Each row is one of 14 crystals that contain bromine. The columns hold density and longitudinal speed of sound. The values come from PBEsol calculations run in Quantum ESPRESSO.

| crystal | structure | density (g/cm³) | longitudinal speed of sound (km/s) |
|---|---|---|---|
| RbKBr2 | P4/mmm | 3.141 | 2.81 |
| Rb3NaBr4 | Pm-3m | 3.324 | 2.74 |
| Ca3AsBr3 | Pm-3m | 3.596 | 4.43 |
| K3AgBr4 | Pm-3m | 3.628 | 3.02 |
| CsCaBr3 | cubic perovskite | 3.826 | 3.17 |
| Sr2CaAsBr3 | P4/mmm | 3.911 | 4.00 |
| Li4I3Br | Pm-3m | 4.156 | 3.27 |
| CsRbBr2O6 | R3m | 4.189 | 2.80 |
| CsSnBr3 | cubic perovskite | 4.270 | 2.89 |
| Zn3Br4F2 | I4/mmm | 4.286 | 3.74 |
| Rb2IBrO6 | R3m | 4.383 | 3.08 |
| CsCdBr3 | cubic perovskite | 4.883 | 3.12 |
| Cu2IBr | P-4m2 | 5.809 | 3.50 |
| TlBr | CsCl type | 7.909 | 2.33 |

No clear trend links density and longitudinal speed of sound in these data. CsSnBr3 and Zn3Br4F2 share almost the same density: 4.270 g/cm³ against 4.286 g/cm³. Their longitudinal speed of sound differs clearly: 2.89 km/s against 3.74 km/s.